**Debye temperature, minimum optical phonon frequency and bulk modulus across crystals that contain copper**

For 15 crystals that contain copper, the Debye temperature, minimum optical phonon frequency and bulk modulus given below were calculated at the r2SCAN level using VASP.

\begin{tabular}{lrrrr}
\hline
crystal & structure & elastic Debye temperature (K) & min. optical phonon at Γ (cm⁻¹) & bulk modulus (GPa) \\
\hline
Mg2Cu & antifluorite & 258 & 194.61 & 49.29 \\
NiCu2 & fluorite & 97 & 183.28 & 135.24 \\
Ca2CuO3 & Immm & 584 & 165.50 & 125.15 \\
Cu3Pd & Cu3Au type & 331 & 149.92 & 166.95 \\
CuScO2 & R-3m & 459 & 139.73 & 149.13 \\
Cu3Ag & Cu3Au type & 325 & 134.39 & 145.43 \\
BaCu2S2 & I4/mmm & 301 & 77.60 & 69.86 \\
Cu3AsSe4 & P-43m & 245 & 69.69 & 69.45 \\
ScGaCu2O4 & P-3m1 & 465 & 50.67 & 159.51 \\
InCuTe2 & I-42d & 204 & 50.18 & 49.91 \\
Cu3PSe4 & P-43m & 268 & 49.89 & 71.00 \\
TiCdCu2Se4 & I-42m & 210 & 49.66 & 65.48 \\
ZrCdCu2Se4 & I-42m & 184 & 44.09 & 62.34 \\
CdCuAgSiSe4 & I-4 & 222 & 35.36 & 61.15 \\
GaInCu2O4 & P-3m1 & 392 & 32.45 & 153.31 \\
\hline
\end{tabular}

For these crystals, minimum optical phonon frequency and Debye temperature vary largely independently of one another. ScGaCu2O4 and InCuTe2 have nearly the same minimum optical phonon frequency (50.67 cm⁻¹ and 50.18 cm⁻¹) but clearly different values of Debye temperature (465 K and 204 K). In terms of minimum optical phonon frequency, Mg2Cu (194.61 cm⁻¹) and GaInCu2O4 (32.45 cm⁻¹) mark the two ends of the range.